### Calculated formation energies of crystals that contain tin

PBE+D3(BJ) calculations in VASP give the formation energies of the 13 crystals that contain tin listed here. Unlike the other columns, the mean atomic mass comes from the formula alone.

| crystal | mean atomic mass (u) | formation energy (eV/atom) |
|---|---|---|
| SnPbP2 (R3m) | 97.0 | 0.1268 |
| ZnSnTe2 (R3m) | 109.8 | -0.1994 |
| GeSnSe4 (P2/m) | 84.5 | -0.2422 |
| PtSnSe4 (C2/c) | 104.9 | -0.3926 |
| ZnSnSe2 (R3m) | 85.5 | -0.3983 |
| Zn2GeSnS6 (R3) | 51.4 | -0.4575 |
| W4MoSn3S16 (P-6m2) | 70.9 | -0.5414 |
| VSn3S8 (P2/m) | 55.3 | -0.5713 |
| TiPtSn2S8 (P2/m) | 61.4 | -0.6970 |
| Ta2SnS6 (C2/m) | 74.8 | -0.8751 |
| HfSn2SeS5 (P3m1) | 72.8 | -0.8813 |
| ZrSnSe3S (P3m1) | 79.8 | -0.9275 |
| Ca2CdSnCl8 (P4mm) | 49.6 | -1.6515 |

- The mean atomic mass mostly rises with the formation energy: a higher formation energy tends to mean a higher mean atomic mass.
- Compare Zn2GeSnS6 with ZrSnSe3S: formation energy -0.4575 eV/atom against -0.9275 eV/atom, mean atomic mass 51.4 u against 79.8 u. The formation energy of Zn2GeSnS6 is higher, and still its mean atomic mass is lower.
- SnPbP2 has the highest formation energy, 0.1268 eV/atom, and Ca2CdSnCl8 the lowest, -1.6515 eV/atom.